Table of band gaps for crystals of space group Cm that contain nitrogen

For 13 crystals of space group Cm that contain nitrogen, the band gaps were calculated with LDA using Quantum ESPRESSO 7.5. The values are given below. Structural relaxation was done separately with PBE, and the relaxed structures were used as input. The mean atomic mass in the table is not a result of the calculations but follows directly from the formula.

```
crystal       mean atomic mass (u)  band gap (eV)
Hf2CN                           96            0.0
GaIn5As2N4                      71            0.0
GaIn5N6                         61            0.0
Al2In4P3N3                      54            0.0
Y2GaInN4                        52            0.8
Y2ScInN4                        49            0.9
Nb4C4N                          48            0.0
Sc2AlIn3N6                      45            1.1
YSc2AlIn2N6                     43            1.6
Y2Sc3InN6                       43            0.4
Sc2AlGaIn2N6                    42            1.6
AlGa5N6                         38            2.1
Al2B3N5                         16            2.4
```

A higher mean atomic mass mostly goes together with a smaller band gap in this table. A counterexample is given by Y2GaInN4 and Nb4C4N. Although Y2GaInN4 has the higher mean atomic mass (52 u against 48 u), a larger band gap is obtained for it (0.8 eV against 0.0 eV).